The outward shift of the neighbours and defect formation energy shown here for 8 point defects in crystals that contain nitrogen were obtained by calculation, with PBEsol as the method and the unnamed code as the program.

| crystal | crystal structure | defect | mean outward shift of neighbours (Å) | defect formation energy (eV) |
|---|---|---|---|---|
| AlGaPN | R3m | Al-on-P antisite, cell of 28 atoms | −0.227 | 1.62 |
| AlGa6P4N3 | R3m | N-on-P antisite (site 2 of 4), cell of 56 atoms | −0.274 | −0.16 |
| Si3N4 | P6_3/m | Si vacancy, cell of 27 atoms | 0.107 | 9.09 |
| NbVN2 | Pmm2 | Nb-on-V antisite, cell of 32 atoms | 0.045 | 0.04 |
| AlGa3In4N8 | Cm | Ga vacancy (site 3 of 3), cell of 31 atoms | 0.263 | 7.54 |
| WMoN2 | P3m1 | N vacancy (next to 1 Mo and 3 W), cell of 35 atoms | −0.102 | 1.49 |
| NbMoN2 | P-6m2 | Mo-on-Nb antisite, cell of 36 atoms | −0.007 | 1.43 |
| ScAlN2 | Pmmm | Sc vacancy, +1.6% biaxial strain in the (100) plane, cell of 63 atoms | 0.051 | 9.17 |

No crystal in the table exceeds the Ga vacancy in AlGa3In4N8 in outward shift of the neighbours, which reaches 0.263 Å there, and none falls below the N-on-P antisite in AlGa6P4N3, at −0.274 Å. On the whole, crystals with a higher defect formation energy also have a larger outward shift of the neighbours, though the pattern is not without exceptions. One exception is the Al-on-P antisite in AlGaPN compared with the Nb-on-V antisite in NbVN2. Although the defect formation energy of the Al-on-P antisite in AlGaPN is higher, at 1.62 eV against 0.04 eV, its outward shift of the neighbours of −0.227 Å is smaller than the 0.045 Å of the Nb-on-V antisite in NbVN2. Another case runs against the tendency. The Sc vacancy in ScAlN2 has a higher defect formation energy than the Ga vacancy in AlGa3In4N8, 9.17 eV compared with 7.54 eV, but its outward shift of the neighbours of 0.051 Å is smaller than the 0.263 Å found for the Ga vacancy in AlGa3In4N8. Here the defects are neutral, and the energies refer to exchange of atoms with the pure elements.